The table lists effective hole mass and band gap for 18 crystals that contain sulfur. All values were calculated with PBE+D3 in SIESTA. Band gaps calculated with PBE+D3 are usually smaller than measured ones.

```
crystal             hole mass (mₑ)  band gap (eV)
Ga8Te3Se3S2 (Pm)              0.23          0.496
Mg6TeSeS4 (R3)                0.75          2.704
Zn6TeSeS4 (R3)                0.37          1.573
Zn2HgS3 (P6_3mc)              0.38          0.927
MgHgS2 (P-4m2)                0.39          1.346
MgCd5Se4S2 (P3m1)             0.35          1.018
Ga2SeS (P6_3mc)               0.31          1.009
Al8Te3Se3S2 (Pm)              0.33          1.028
Ga2In2Se3S (Cm)               0.16          0.435
Cd3HgSeS3 (Pm)                0.21          0.582
CuH4C5SN3 (P2_1)              1.43          1.256
Al2SeS (P-6m2)                0.55          1.333
La2TeS2 (I4/mmm)              0.36          1.042
Sb2SeSI2 (Pmc2_1)             0.60          1.218
Mg2CdHg2S5 (I-4m2)            0.38          1.117
Na6AsPS8 (P-4)                0.99          1.431
In2SeS (P-6m2)                0.13          0.325
BaS (rock salt)               0.55          2.326
```

The largest band gap belongs to Mg6TeSeS4 (2.704 eV). The smallest band gap belongs to In2SeS (0.325 eV). Band gap and effective hole mass tend to move together. Where the band gap is larger, the effective hole mass is mostly larger. Not every crystal fits. Zn6TeSeS4 has a larger band gap than Sb2SeSI2 (1.573 eV against 1.218 eV), but a smaller effective hole mass (0.37 mₑ against 0.60 mₑ). Look also at BaS and CuH4C5SN3. With 2.326 eV, BaS has the larger band gap of the two, while CuH4C5SN3 has 1.256 eV. In effective hole mass, though, BaS comes out smaller, with 0.55 mₑ against 1.43 mₑ for CuH4C5SN3. The 3 crystals that contain gallium have a mean band gap of 0.647 eV. The others average 1.282 eV.